Using VASP 6.6.1 with PBE+U, maximum atomic spin moment, lattice parameter c and lattice parameter b were computed for 6 crystals of space group Aea2 that contain fluorine, and these values make up the table below.

| crystal | max. spin moment of an atom (μB) | c (Å) | b (Å) |
|---|---|---|---|
| BaSrNiF6 | 1.81 | 17.02 | 5.96 |
| SrCaNiF6 | 1.84 | 16.52 | 5.58 |
| BaSrCoF6 | 2.78 | 17.24 | 5.96 |
| BaSrFeF6 | 3.78 | 17.36 | 5.97 |
| BaCaMnF6 | 4.67 | 17.19 | 5.75 |
| SrCaMnF6 | 4.68 | 16.66 | 5.62 |

Within this table, maximum atomic spin moment and lattice parameter b show no clear relation. At the top of the range stands SrCaMnF6, with a maximum atomic spin moment of 4.68 μB. At the bottom stands BaSrNiF6, with 1.81 μB.